The table lists the density and elastic constant C44 of 13 crystals of three elements, calculated with PBEsol in the unnamed code.

| crystal | density (g/cm³) | C44 (GPa) |
|---|---|---|
| TaNb2C3 (P-3m1) | 10.143 | 263 |
| TaMoN (P3m1) | 12.725 | 102 |
| Hg3PbTe4 (P-43m) | 7.311 | 4 |
| Mg2Sc6O (Fm-3m) | 3.043 | 58 |
| LaAg3B2 (P6/mmm) | 8.643 | 77 |
| CsCd4P3 (R-3m) | 5.546 | 21 |
| LuCo4P2 (P4_2/mnm) | 9.471 | 123 |
| Ga6PN5 (P31m) | 5.711 | 77 |
| CaMg2Sb2 (P-3m1) | 3.974 | 30 |
| Ta2NbW5 (I4/mmm) | 17.523 | 108 |
| RuWN2 (P3m1) | 11.660 | 58 |
| MnNi4Ge3 (Im-3m) | 8.767 | 73 |
| CoNiS2 (R-3m) | 5.158 | 25 |

The elastic constant C44 was highest for TaNb2C3 (263 GPa) and lowest for Hg3PbTe4 (4 GPa). On the whole, the elastic constant C44 and the density rose together: crystals whose elastic constant C44 was higher mostly also had a higher density. For Mg2Sc6O and Hg3PbTe4, the relation was reversed: Mg2Sc6O had the higher elastic constant C44 (58 GPa, compared with 4 GPa), yet its density (3.043 g/cm³) was lower than that of Hg3PbTe4 (7.311 g/cm³). Averaged over the 3 crystals that contain tantalum, the elastic constant C44 was 158 GPa, whereas the average over the rest was 55 GPa.